Crystals of space group R-3m: calculated density of states near the Fermi level and mean nearest-neighbour distance

For 7 crystals of space group R-3m, the density of states near the Fermi level and mean nearest-neighbour distance were calculated with PBE+D3(BJ) in CP2K 2026.2. The results are given in the following table.

| crystal | DOS within 0.2 eV of the Fermi level (states/eV per atom) | mean nearest-neighbour distance (Å) |
|---|---|---|
| InAg3O2 | 0.14 | 2.14 |
| Ag4AsF | 0.18 | 2.49 |
| In3Te4 | 0.23 | 2.96 |
| In2Te3 | 0.27 | 2.96 |
| MgTl2As2 | 0.31 | 2.82 |
| P5I2 | 0.36 | 2.56 |
| P5Br2 | 0.37 | 2.49 |

Of the crystals in the table, P5Br2 has the highest density of states near the Fermi level, at 0.37 states/eV per atom, and InAg3O2 has the lowest, at 0.14 states/eV per atom. From these data, no systematic connection between mean nearest-neighbour distance and density of states near the Fermi level can be identified. The 3 crystals that contain indium have a mean density of states near the Fermi level of 0.21 states/eV per atom, compared with 0.30 states/eV per atom for the remaining crystals.